**Crystals that contain lithium: formation energy, effective hole mass and density**

The table lists formation energy, effective hole mass and density for 10 crystals that contain lithium. All values were calculated at the PBE level with the unnamed code.

```
crystal	structure	formation energy (eV/atom)	hole mass (mₑ)	density (g/cm³)
Li4CdP2	R-3m	-0.558	0.644	2.5
LiMgP	P-62m	-0.713	0.331	2.2
Li3PSe2S2	Fmm2	-0.834	1.442	2.6
NaLiAg2O2	C2/c	-0.847	0.686	5.2
LiReO4	Fd-3m	-1.852	2.904	5.0
Li6MgO4	P6_3mc	-1.857	1.518	2.1
NaLiNbSbO6	R3	-2.029	5.366	4.9
LiTa2HO6	R3	-2.292	1.894	7.8
NaLiAl2O4	C222_1	-2.621	2.758	2.6
NaLi3Al4O8	C2	-2.661	2.745	2.6
```

A higher formation energy mostly goes with a smaller effective hole mass here. Compare LiReO4 (formation energy -1.852 eV/atom, effective hole mass 2.904 mₑ) with LiTa2HO6 (formation energy -2.292 eV/atom, effective hole mass 1.894 mₑ). Here the crystal with the higher formation energy has the larger effective hole mass.

Likewise, NaLiNbSbO6 and NaLi3Al4O8 do not follow the tendency. The formation energy is higher for NaLiNbSbO6 (-2.029 eV/atom) than for NaLi3Al4O8 (-2.661 eV/atom). The effective hole mass of NaLiNbSbO6 is nonetheless larger (5.366 mₑ vs. 2.745 mₑ). 7 crystals in the table contain oxygen. Their mean effective hole mass is 2.553 mₑ, compared with 0.806 mₑ for the remaining ones. The effective hole mass ranges from 0.331 mₑ for LiMgP to 5.366 mₑ for NaLiNbSbO6. Measured volumes are usually a bit smaller than those from PBE. So densities from PBE are usually a bit too low. Whether each of these crystals can be made is an open question here. These calculations do not answer it. Some have never been made.